Crystals of the CsCl type: Fermi velocity and density of states near the Fermi level

Listed: 10 crystals of the CsCl type, with their Fermi velocity and density of states near the Fermi level from AM05 calculations in Elk. The crystal structures were relaxed beforehand with PBEsol. The mean atomic mass follows directly from the formula and was not calculated.

<table>
<tr><th>crystal</th><th>mean Fermi velocity (×10⁵ m/s)</th><th>mean atomic mass (u)</th><th>DOS within 0.2 eV of the Fermi level (states/eV per atom)</th></tr>
<tr><td>YZn</td><td>2.94</td><td>77</td><td>1.135</td></tr>
<tr><td>NbRu</td><td>3.31</td><td>97</td><td>1.525</td></tr>
<tr><td>ScZn</td><td>3.38</td><td>55</td><td>0.957</td></tr>
<tr><td>HfMn</td><td>3.52</td><td>117</td><td>1.226</td></tr>
<tr><td>TiMo</td><td>4.30</td><td>72</td><td>1.676</td></tr>
<tr><td>GaRu</td><td>4.84</td><td>85</td><td>0.884</td></tr>
<tr><td>WMo</td><td>6.41</td><td>140</td><td>0.519</td></tr>
<tr><td>AlNi</td><td>7.32</td><td>43</td><td>0.415</td></tr>
<tr><td>AlCu</td><td>8.74</td><td>45</td><td>0.320</td></tr>
<tr><td>ZrOs</td><td>9.46</td><td>141</td><td>0.202</td></tr>
</table>

In most cases, the crystal with the higher density of states near the Fermi level has the lower Fermi velocity. Counterexample: TiMo and YZn. Density of states near the Fermi level: 1.676 states/eV per atom and 1.135 states/eV per atom. Fermi velocity: 4.30 ×10⁵ m/s and 2.94 ×10⁵ m/s. So TiMo has the higher density of states near the Fermi level and yet the higher Fermi velocity. ZrOs has the highest Fermi velocity in the table, 9.46 ×10⁵ m/s, and YZn the lowest, 2.94 ×10⁵ m/s.